This entry covers 15 films with (100) faces. Their surface energy and mean nearest-neighbour distance come from SevenNet-l3i5+D3(BJ) calculations run in SevenNet.

| crystal | crystal structure | film | surface energy (J/m²) | mean nearest-neighbour distance (Å) |
|---|---|---|---|---|
| ZrSi3O8(100) | Cmmm | 9.1 Å | 1.4 | 1.78 |
| YSc2In2N5(100) | C2/m | 9.4 Å | 2.1 | 2.18 |
| Sr3SiO(100) | Pnma | 14.1 Å | 0.6 | 2.65 |
| Zn5TeSe2S2(100) | I-4m2 | 4.0 Å | 0.5 | 2.35 |
| Na3Ag2Cl5(100) | C2/m | 5.7 Å | 0.6 | 2.52 |
| HfO2(100) | P4_2/nmc | 16.0 Å | 1.6 | 2.05 |
| SiO2(100) | rutile | 18.9 Å | 1.6 | 1.76 |
| YClO(100) | P4/nmm | 3.9 Å | 0.5 | 2.39 |
| GaInSbAs(100) | Pmm2 | 10.9 Å | 0.6 | 2.59 |
| LiBeP(100) | P4/nmm | 9.0 Å | 1.1 | 2.26 |
| ZrTiO4(100) | Pmma | 5.8 Å | 1.0 | 1.93 |
| MgZnCdO3(100) | P2_1/m | 16.4 Å | 1.9 | 2.11 |
| YSc2In3N6(100) | C2/m | 20.9 Å | 1.3 | 2.28 |
| Cd3Br4F2(100) | I4/mmm | 8.1 Å | 0.2 | 2.45 |
| Mg4NiO5(100) | C2/m | 4.3 Å | 3.4 | 1.92 |

Of all the crystals listed, Mg4NiO5(100) comes out with the highest surface energy (3.4 J/m²), while Cd3Br4F2(100) has the lowest (0.2 J/m²). The mean nearest-neighbour distance mostly falls as the surface energy rises. It does not hold for YSc2In2N5(100) and ZrSi3O8(100). Here the crystal with the higher surface energy, YSc2In2N5(100) (2.1 J/m² against 1.4 J/m²), is also the one whose mean nearest-neighbour distance is larger (2.18 Å against 1.78 Å).